Each row of the table is one of 11 films that contain copper, and the columns give the surface energy, mean nearest-neighbour distance and work function. These numbers were not measured but calculated, with PBEsol in GPAW 26.7.0.

```
crystal,crystal structure,film,surface energy (J/m²),mean nearest-neighbour distance (Å),work function (eV)
ScCu(010),Cmcm,14.8 Å,1.3,2.645,3.518
LaGa3Cu(100),I4mm,4.2 Å,1.2,2.609,4.081
Mg2Cu2SnSb(100),Pmn2_1,6.5 Å,1.0,2.608,4.179
ZnCu2(001),Cmcm,7.4 Å,1.6,2.518,4.566
Al2CuAu(100),P2_1/m,12.4 Å,1.3,2.502,4.478
Al2Cu(110),antifluorite,8.1 Å,1.5,2.484,4.672
Cu5Pt(10-10),P-3m1,6.8 Å,1.9,2.474,4.841
NiCu2(010),Immm,8.8 Å,2.1,2.463,4.885
CuRu(10-10),R-3m,3.8 Å,2.6,2.459,4.718
ZnCuSe2(11-20),R3m,5.8 Å,0.5,2.340,5.662
AlCoCu(110),half-Heusler,5.8 Å,1.6,2.328,4.780
```

The crystal with the largest work function is ZnCuSe2(11-20) (5.662 eV), and the one with the smallest work function is ScCu(010) (3.518 eV). In this table, a larger work function mostly comes with a smaller mean nearest-neighbour distance. We should read this as a tendency, since not every pair of crystals follows it. We can see an exception when we compare Cu5Pt(10-10) with CuRu(10-10). Cu5Pt(10-10) has the larger work function (4.841 eV against 4.718 eV), and yet its mean nearest-neighbour distance of 2.474 Å is larger than the 2.459 Å of CuRu(10-10).